This table gives minimum optical phonon frequency, maximum zone-centre phonon frequency without LO shift and minimum direct gap for 8 crystals of space group P3m1. None of these values are measured. They come from r2SCAN calculations carried out in the unnamed plane-wave code.

```
crystal      min. optical phonon at Γ (cm⁻¹)  max. phonon at Γ, no LO shift (cm⁻¹)  minimum direct gap (eV)
Al3Ga2InSb6                            28.42                                326.63                    0.296
Si3Ge5                                 61.14                                409.68                    0.765
Al2SbP                                 76.41                                415.51                    0.751
ScAl2N3                                78.11                                831.35                    3.344
Al2InAs3                               51.43                                372.19                    1.379
MgZn3O4                                74.22                                603.79                    1.681
ZnPbTeSe                               22.01                                202.49                    1.427
HgCdTe2                                21.99                                139.07                    0.190
```

The minimum optical phonon frequency and the maximum zone-centre phonon frequency without LO shift tend to go together in this table: a higher minimum optical phonon frequency usually comes with a higher maximum zone-centre phonon frequency without LO shift. The trend does not hold for Al2SbP and MgZn3O4. The minimum optical phonon frequency is 76.41 cm⁻¹ for Al2SbP and 74.22 cm⁻¹ for MgZn3O4, while the maximum zone-centre phonon frequency without LO shift is 415.51 cm⁻¹ and 603.79 cm⁻¹ respectively, so the maximum zone-centre phonon frequency without LO shift of Al2SbP is lower. Of all the crystals listed, ScAl2N3 has the highest minimum optical phonon frequency, at 78.11 cm⁻¹. The lowest value belongs to HgCdTe2, at 21.99 cm⁻¹.